Band gap and mean nearest-neighbour distance of crystals of space group Fm-3m that contain fluorine

The table lists the band gap and mean nearest-neighbour distance of 7 crystals of space group Fm-3m that contain fluorine, calculated with PW91 in SIESTA. Values of the mean atomic mass were obtained from the formula, not from the calculations.

```
crystal    band gap (eV)  mean atomic mass (u)  mean nearest-neighbour distance (Å)
KNaZn2F6            3.87                 30.68                               2.2063
Cs2CaHgF6           3.71                 62.05                               2.4661
Ba2LiAgF6           2.72                 50.35                               2.1775
Cs2AuPtF6           0.00                 77.19                               2.3430
Cs2CuF6             0.00                 49.26                               2.1665
Cs2NaInF6           5.17                 51.76                               2.3689
CsRbCd2F6           3.27                 55.72                               2.4476
```

With 2.4661 Å, the mean nearest-neighbour distance of Cs2CaHgF6 is the largest in the set. With 2.1665 Å, that of Cs2CuF6 is the smallest. For most pairs of crystals in the table, the one with the higher mean atomic mass also has the larger mean nearest-neighbour distance. An exception is Cs2AuPtF6: its mean atomic mass is higher than that of CsRbCd2F6 (77.19 u against 55.72 u), yet its mean nearest-neighbour distance is smaller (2.3430 Å against 2.4476 Å).